## The density of states near the Fermi level, substitution energy and change in volume per atom of tin-doped crystals

We have now completed PBEsol calculations in VASP for 11 tin-doped crystals, and the table below gives the resulting density of states near the Fermi level, substitution energy and change in volume per atom for each of them.

```json
[
  {"crystal": "SiGe2Pb", "crystal structure": "R3m", "defect": "Sn-doped, cell of 28 atoms", "DOS within 0.4 eV of the Fermi level (states/eV per atom)": 0.16, "substitution energy (eV)": -0.64, "change in volume (%)": -0.705},
  {"crystal": "BaMg2Tl", "crystal structure": "Heusler", "defect": "Sn-doped, cell of 32 atoms", "DOS within 0.4 eV of the Fermi level (states/eV per atom)": 0.42, "substitution energy (eV)": -0.33, "change in volume (%)": -0.372},
  {"crystal": "BiSb3", "crystal structure": "R3m", "defect": "Sn-doped, cell of 28 atoms", "DOS within 0.4 eV of the Fermi level (states/eV per atom)": 0.25, "substitution energy (eV)": -0.06, "change in volume (%)": -0.014},
  {"crystal": "Nb3Al", "crystal structure": "Pm-3n", "defect": "Sn-doped, cell of 32 atoms", "DOS within 0.4 eV of the Fermi level (states/eV per atom)": 1.24, "substitution energy (eV)": -0.12, "change in volume (%)": 0.940},
  {"crystal": "NbC", "crystal structure": "rock salt", "defect": "Sn-doped, cell of 32 atoms", "DOS within 0.4 eV of the Fermi level (states/eV per atom)": 0.37, "substitution energy (eV)": 5.58, "change in volume (%)": 1.220},
  {"crystal": "Mg2AlIn", "crystal structure": "P2/m", "defect": "Sn-doped, cell of 32 atoms", "DOS within 0.4 eV of the Fermi level (states/eV per atom)": 0.41, "substitution energy (eV)": -0.45, "change in volume (%)": 1.262},
  {"crystal": "AlNi4As3", "crystal structure": "P-6m2", "defect": "Sn-doped, cell of 32 atoms", "DOS within 0.4 eV of the Fermi level (states/eV per atom)": 0.53, "substitution energy (eV)": 0.46, "change in volume (%)": 1.439},
  {"crystal": "Ti4CN", "crystal structure": "Cmmm", "defect": "Sn-doped, cell of 24 atoms", "DOS within 0.4 eV of the Fermi level (states/eV per atom)": 0.59, "substitution energy (eV)": 3.22, "change in volume (%)": 1.741},
  {"crystal": "HfTi2CN2", "crystal structure": "Imm2", "defect": "Sn-doped, cell of 30 atoms", "DOS within 0.4 eV of the Fermi level (states/eV per atom)": 0.34, "substitution energy (eV)": 6.02, "change in volume (%)": 2.131},
  {"crystal": "Y2AsBr3", "crystal structure": "P4/mmm", "defect": "Sn-doped, cell of 24 atoms", "DOS within 0.4 eV of the Fermi level (states/eV per atom)": 0.19, "substitution energy (eV)": 1.09, "change in volume (%)": 2.377},
  {"crystal": "Al2Ni", "crystal structure": "CdI2 type", "defect": "Sn-doped, cell of 27 atoms", "DOS within 0.4 eV of the Fermi level (states/eV per atom)": 0.44, "substitution energy (eV)": 0.86, "change in volume (%)": 2.438}
]
```

The substitution energy ranges from -0.64 eV for Sn-doped SiGe2Pb up to 6.02 eV for Sn-doped HfTi2CN2. In most cases, the crystals whose substitution energy is higher are also those whose change in volume per atom is larger. Against this trend, Sn-doped BiSb3 combines a higher substitution energy than Sn-doped Mg2AlIn (-0.06 eV versus -0.45 eV) with a change in volume per atom that is smaller (-0.014 % versus 1.262 %). With a substitution energy of 5.58 eV against 0.86 eV for Sn-doped Al2Ni, Sn-doped NbC too has the higher substitution energy of its pair, and yet its change in volume per atom, at 1.220 %, is smaller than the 2.438 % found for Sn-doped Al2Ni.

The defects are neutral, and their energies refer to atoms exchanged with the pure elements.